Table of crystals of three elements with net spin moments per atom

Here are 14 crystals of three elements with their net spin moments per atom. These values come from HSE06 calculations run in VASP 6.6.1. The crystal structures were relaxed beforehand with r2SCAN, not with the method used for these values. Only the mean atomic mass is not a result of the calculations, since it is just the formula weight divided by the number of atoms.

| crystal | structure | mean atomic mass (u) | net moment per atom (μB) |
|---|---|---|---|
| LaCrSe3 | R-3c | 85.6 | 0.000 |
| CsMnI3 | P6_3/mmc | 113.7 | 0.000 |
| SrMnO2 | P4/mmm | 43.6 | 0.000 |
| MnHO2 | P2_1/c | 22.0 | 0.000 |
| MnNF | Pmn2_1 | 29.3 | 0.000 |
| Hf3VO8 | Cmmm | 59.5 | 0.083 |
| Hf3VO8 | P-4m2 | 59.5 | 0.083 |
| HfVO4 | Pmc2_1 | 48.9 | 0.167 |
| MgVN2 | P6_3/mmc | 25.8 | 0.250 |
| TaVO4 | Cmmm | 49.3 | 0.333 |
| CaRuO3 | Pnma | 37.8 | 0.400 |
| HfCrN2 | P-3m1 | 64.6 | 0.578 |
| V2AlO4 | spinel | 27.6 | 0.714 |
| BaCr3O4 | Cmmm | 44.7 | 1.500 |

There is no clear trend linking mean atomic mass and net spin moment per atom among the entries here.